For 15 crystals of four elements, the volume per atom, Debye temperature and bulk modulus were calculated with PET-MAD-S 1.6, using UPET, and the results are collected in the following table. Unlike the other columns, the mean atomic mass is obtained from the formula alone and was not calculated.

```
crystal      structure  volume per atom (Å³)  elastic Debye temperature (K)  mean atomic mass (u)  bulk modulus (GPa)
KTlAs2F12          P-1                14.489                            207                    39               20.41
Zn2Pb3Te4Se       C2/m                32.387                            154                   134               25.49
NaAgAu2F8         I422                14.317                            219                    56               43.64
Pb4Te2SeS         C2/m                31.548                            176                   149               44.70
AlGaIn2Sb4         R3m                32.071                            218                   102               45.08
Mg2GeSnAs4         I-4                26.277                            271                    67               53.93
Cu4SiGeTe6          Cm                26.499                            222                    93               54.68
Cd2Ge2As3P          C2                24.524                            272                    78               63.65
Ga2SbAsN2         P3m1                17.310                            267                    61               84.95
InAuPd2Sn         P3m1                19.441                            202                   129              107.13
TaNb3Bi2As2         Cm                20.098                            330                   128              133.65
Al2B4P5N            Cm                12.792                            883                    22              154.17
Sc6AlIn3N10         Pm                11.367                            703                    39              200.26
Ti2NbMoN4         P2/m                 9.912                            672                    43              280.55
Ta2NbV3N6          P-6                10.514                            693                    58              308.66
```

The highest Debye temperature in the table is found for Al2B4P5N, at 883 K, and the lowest Debye temperature for Zn2Pb3Te4Se, at 154 K. Crystals with a higher Debye temperature are generally found to have a higher bulk modulus as well, although the trend is not followed in every case.

If Mg2GeSnAs4 is compared with InAuPd2Sn, the tendency is seen to be reversed. The Debye temperature of Mg2GeSnAs4 (271 K) is higher than that of InAuPd2Sn (202 K), whereas its bulk modulus (53.93 GPa) is lower than that of InAuPd2Sn (107.13 GPa). If the crystals that contain nitrogen are taken separately, 5 in number, their mean Debye temperature is found to be 644 K, compared with 227 K for the remainder.